Each row is one of 8 point defects in crystals that contain indium. The columns give the density of states near the Fermi level and maximum atomic spin moment. These are calculated values (PBEsol, the unnamed code).

| crystal | crystal structure | defect | DOS within 0.4 eV of the Fermi level (states/eV per atom) | max. spin moment of an atom (μB) |
|---|---|---|---|---|
| InN | rock salt | Co interstitial, cell of 33 atoms | 0.2 | 0.8 |
| MnInCu4 | P6_3mc | Cu-on-Mn antisite, cell of 36 atoms | 0.4 | 3.9 |
| InPd | CsCl type | Fe-doped, cell of 32 atoms | 0.4 | 3.1 |
| In2Pt | antifluorite | Mn-doped, cell of 24 atoms | 0.4 | 3.1 |
| In | I4/mmm | middle pair of V dopants, cell of 32 atoms | 0.5 | 2.5 |
| MnInNi2 | Heusler | Mn vacancy, cell of 31 atoms | 0.7 | 3.4 |
| InNi3 | Cu3Au type | Mn-doped, cell of 32 atoms | 1.1 | 2.8 |
| In4Co7Au | P2/m | Zn-doped, cell of 24 atoms | 1.2 | 1.9 |

Plot maximum atomic spin moment against density of states near the Fermi level for these crystals. The points show no clear pattern. Zn-doped In4Co7Au has the highest density of states near the Fermi level in the table, with 1.2 states/eV per atom. The Co interstitial in InN has the lowest density of states near the Fermi level, with 0.2 states/eV per atom.